# Longitudinal speed of sound and Debye temperature across crystals that contain germanium

For 8 crystals that contain germanium, the table gives longitudinal speed of sound and Debye temperature. Everything in it was computed with MACE-MPA-0 in MACE 0.3.16.

| crystal | longitudinal speed of sound (km/s) | elastic Debye temperature (K) |
|---|---|---|
| Si5GeSnC5 (Cm) | 7.78 | 604.94 |
| MgZnGe2O6 (Cm) | 6.25 | 502.40 |
| CeNi4Ge (Cmmm) | 5.15 | 360.17 |
| Ir8Si7Ge (Cm) | 4.94 | 359.94 |
| Pd3RuSi3Ge (R3) | 4.45 | 330.65 |
| GeSb7 (R3m) | 2.83 | 138.18 |
| GeSn2Pb3 (Cm) | 2.45 | 109.86 |
| Zr3Ge4Sn (P-43m) | 3.50 | 98.05 |

- Broadly, the crystals with a higher Debye temperature are the ones with a higher longitudinal speed of sound, though there are exceptions.
- GeSb7 and Zr3Ge4Sn go against it. The Debye temperature of GeSb7 is higher than that of Zr3Ge4Sn (138.18 K and 98.05 K), but the longitudinal speed of sound of GeSb7 is lower: 2.83 km/s compared with 3.50 km/s.
- Taking the 3 crystals that contain silicon as one group, their mean longitudinal speed of sound is 5.72 km/s, while the other crystals average 4.04 km/s.